Computed outward shift of the neighbours, maximum shift of a host atom and maximum gap near the Fermi level, point defects in crystals that contain sulfur

Listed below are 11 point defects in crystals that contain sulfur with their outward shift of the neighbours, maximum shift of a host atom and maximum gap near the Fermi level. All values were calculated with GFN1-xTB, using tblite.

\begin{tabular}{lrrrrr}
\hline
crystal & crystal structure & defect & mean outward shift of neighbours (Å) & max. shift of a host atom (Å) & max. gap near the Fermi level (eV) \\
\hline
WSeS & P-6m2 & W vacancy (next to 6 Se), cell of 23 atoms & -0.157 & 0.2 & 0.20 \\
W3MoS8 & P-6m2 & S vacancy (site 3 of 4), cell of 47 atoms & -0.063 & 0.1 & 0.22 \\
WMoSeS3 & P3m1 & S vacancy (site 2 of 3), cell of 23 atoms & -0.093 & 0.2 & 0.57 \\
WMoS4 & P-3m1 & W-on-Mo antisite, cell of 48 atoms & -0.031 & 0.0 & 0.72 \\
W3MoSe2S6 & P3m1 & Mo-on-W antisite (site 1 of 3), cell of 36 atoms & 0.024 & 0.0 & 0.79 \\
W3SeS5 & – & W vacancy (next to 5 S and 1 Se), sheet, cell of 26 atoms & 0.005 & 0.1 & 0.92 \\
W2Se3S & P-6m2 & Se-on-S antisite, cell of 36 atoms & 0.036 & 0.0 & 0.92 \\
W3MoSe5S3 & P3m1 & S-on-Se antisite (site 2 of 5), cell of 36 atoms & -0.031 & 0.0 & 1.04 \\
PtSeS & – & S-on-Se antisite, sheet, cell of 36 atoms & -0.005 & 0.0 & 1.26 \\
WMoSe2S2 & P-6m2 & Se-on-S antisite, cell of 24 atoms & 0.019 & 0.0 & 1.36 \\
W4Se3S5 & Cm & S-on-Se antisite (site 3 of 3), cell of 24 atoms & -0.016 & 0.0 & 1.65 \\
\hline
\end{tabular}

The smallest maximum gap near the Fermi level is that of the W vacancy in WSeS, 0.20 eV. The largest is that of the S-on-Se antisite in W4Se3S5, 1.65 eV. Broadly, as the maximum gap near the Fermi level rises here, the maximum shift of a host atom falls. Not every pair follows the tendency. The W vacancy in W3SeS5 has a larger maximum gap near the Fermi level than the W-on-Mo antisite in WMoS4 (0.92 eV and 0.72 eV), but its maximum shift of a host atom is larger (0.1 Å and 0.0 Å).